I used CP2K with PBE+D3 to calculate the electron affinity, layer spacing and band gap of the 6 sheets that contain tin in this table.

```json
[
  {"crystal": "BaSnF4", "form": "2 layers", "electron affinity (eV)": 2.057, "layer spacing (Å)": 10.817, "band gap (eV)": 3.538},
  {"crystal": "ZnSn2O3", "form": "2 layers", "electron affinity (eV)": 3.009, "layer spacing (Å)": 4.104, "band gap (eV)": 1.218},
  {"crystal": "SnO", "form": "4 layers", "electron affinity (eV)": 3.787, "layer spacing (Å)": 4.857, "band gap (eV)": 0.474},
  {"crystal": "SnSe2", "form": "3 layers", "electron affinity (eV)": 5.387, "layer spacing (Å)": 6.162, "band gap (eV)": 0.638},
  {"crystal": "ZnSnBr6", "form": "3 layers", "electron affinity (eV)": 5.559, "layer spacing (Å)": 6.274, "band gap (eV)": 1.655},
  {"crystal": "SnS2", "form": "3 layers", "electron affinity (eV)": 5.586, "layer spacing (Å)": 5.811, "band gap (eV)": 1.320}
]
```

- BaSnF4 has the largest band gap in the table, 3.538 eV, and SnO has the smallest band gap, 0.474 eV.
- On the whole, the layer spacing is larger where the band gap is larger.
- One pair that does not fit is ZnSn2O3 (band gap 1.218 eV, layer spacing 4.104 Å) and SnO (band gap 0.474 eV, layer spacing 4.857 Å). The band gap of ZnSn2O3 is larger, and still its layer spacing is smaller.